The following table contains calculated band gap, lattice parameter a and density for 8 crystals of space group I4/mmm. The calculations used rSCAN as implemented in GPAW.

| crystal | band gap (eV) | a (Å) | density (g/cm³) |
|---|---|---|---|
| WSi2 | 0.00 | 3.22 | 9.86 |
| CaCu2S2 | 1.35 | 3.66 | 4.60 |
| SrCu2S2 | 1.38 | 3.77 | 5.20 |
| BaCu2S2 | 0.69 | 3.90 | 5.67 |
| ZrGa3 | 0.00 | 3.94 | 7.36 |
| ZrAl3 | 0.00 | 4.00 | 4.15 |
| SrC2 | 1.98 | 4.10 | 3.25 |
| BaC2 | 1.89 | 4.38 | 3.85 |

A larger lattice parameter a tends to accompany a lower density, though not in every case. ZrGa3 departs from this tendency: its lattice parameter a is larger than that of CaCu2S2 (3.94 Å against 3.66 Å), yet its density is higher (7.36 g/cm³ against 4.60 g/cm³). The density is highest for WSi2, at 9.86 g/cm³, and lowest for SrC2, at 3.25 g/cm³.